Crystals of space group R3m and their Debye temperature, elastic constant C11 and band gap

We look at the Debye temperature, elastic constant C11 and band gap of 6 crystals of space group R3m. The numbers are calculated, not measured. The method is PBEsol, and the program is VASP.

| crystal | elastic Debye temperature (K) | C11 (GPa) | band gap (eV) |
|---|---|---|---|
| Al3InP4 | 438.1 | 144.15 | 1.061 |
| AlGa3Sb3As | 277.9 | 105.97 | 0.000 |
| AlGa4Sb5 | 260.2 | 98.20 | 0.156 |
| YInN2 | 323.4 | 190.33 | 0.695 |
| AlGa2In2As5 | 285.2 | 109.51 | 0.000 |
| Hg2TeSe | 139.5 | 68.76 | 0.000 |

Among the crystals that contain indium, 3 in all, the mean band gap is 0.585 eV. Among the remaining ones it is 0.052 eV. A larger band gap usually means a higher Debye temperature in this table. The link is a tendency, not an exact one. An exception appears with AlGa4Sb5 and AlGa2In2As5. Of the two, AlGa4Sb5 has the larger band gap: 0.156 eV versus 0.000 eV. Its Debye temperature, however, is lower: 260.2 K versus 285.2 K.